## Calculated change in volume per atom and distance to the site's neighbours for point defects in crystals that contain antimony

The change in volume per atom and distance to the site's neighbours of 18 point defects in crystals that contain antimony are given in the table. All of them were obtained from calculations with PBEsol in GPAW 26.7.0.

```
crystal     crystal structure                                             defect  change in volume (%)  mean distance to neighbours (Å)
LiSb                   P4/mmm                         Au-doped, cell of 32 atoms                  0.30                             3.07
NbGeSb                 P4/nmm                         Bi-doped, cell of 24 atoms                  0.83                             3.06
InSb                    I-4m2      25% Hg, −1% biaxial strain in the (001) plane                 −0.92                             3.02
LiZnSb                 P6_3mc                         In-doped, cell of 24 atoms                  3.29                             2.94
ScGaSb2                  R-3m                                             25% Zn                 −0.94                             2.82
TaNbSb2                  Imm2                                              20% W                 −0.79                             2.75
AlGa2Sb2As             Cmc2_1                                           12.5% Te                  0.93                             2.73
In4SbAs3                P-43m                         Sn-doped, cell of 32 atoms                  0.03                             2.73
MnAuSb           half-Heusler                                             25% Co                 −1.92                             2.72
Ga3SbS4                I4/mmm                         Sn-doped, cell of 32 atoms                 −0.14                             2.71
LiSbS2                   C2/c    25% Sn, +0.5% biaxial strain in the (100) plane                 −0.61                             2.71
In6SbAs2P3               P3m1                          S-doped, cell of 36 atoms                  0.26                             2.65
AlInSbAs                 P3m1                         Cd-doped, cell of 36 atoms                 −0.79                             2.64
GaIn7Sb8                P-4m2                                           12.5% Ge                 −2.58                             2.61
Ga4InSb5                   Cm                                             25% Zn                 −1.45                             2.61
GaAlSb2                 P-4m2                         Se-doped, cell of 32 atoms                 −0.24                             2.61
Ga2SbAs                  Pmm2  12.5% Ge, −0.8% biaxial strain in the (100) plane                 −0.90                             2.43
K2TaSbO6               P4/mmm                                            8.33% N                  1.22                             2.00
```

If you sort the crystals by distance to the site's neighbours, the change in volume per atom jumps around without any clear trend. The 3 crystals that contain lithium have a mean distance to the site's neighbours of 2.91 Å, the others one of 2.67 Å.